Point defects in crystals that contain aluminium: maximum gap near the Fermi level and maximum atomic spin moment

In the table below, 6 point defects in crystals that contain aluminium are listed together with their maximum gap near the Fermi level and maximum atomic spin moment, which were calculated with vdW-DF-C09 using SIESTA 5.4.2. The geometries were taken from an earlier relaxation with PBE.

| crystal | crystal structure | defect | max. gap near the Fermi level (eV) | max. spin moment of an atom (μB) |
|---|---|---|---|---|
| AlBSbAs | R3m | As vacancy, cell of 27 atoms | 0.49 | 0.40 |
| AlGaIn2O6 | R3 | Hg-doped, cell of 40 atoms | 1.05 | 0.14 |
| VAl3O6 | R3 | Cd-doped, cell of 40 atoms | 1.86 | 1.52 |
| AlBN2 | P3m1 | Pb-doped, cell of 36 atoms | 2.05 | 0.32 |
| ScAl2InO6 | R3 | W-doped, cell of 40 atoms | 3.12 | 2.15 |
| La2AlGaO6 | R-3 | Hg-doped, cell of 40 atoms | 3.49 | 0.16 |

In this set of crystals, the maximum atomic spin moment shows no clear dependence on the maximum gap near the Fermi level. The maximum atomic spin moment ranges from 0.14 μB for Hg-doped AlGaIn2O6 to 2.15 μB for W-doped ScAl2InO6.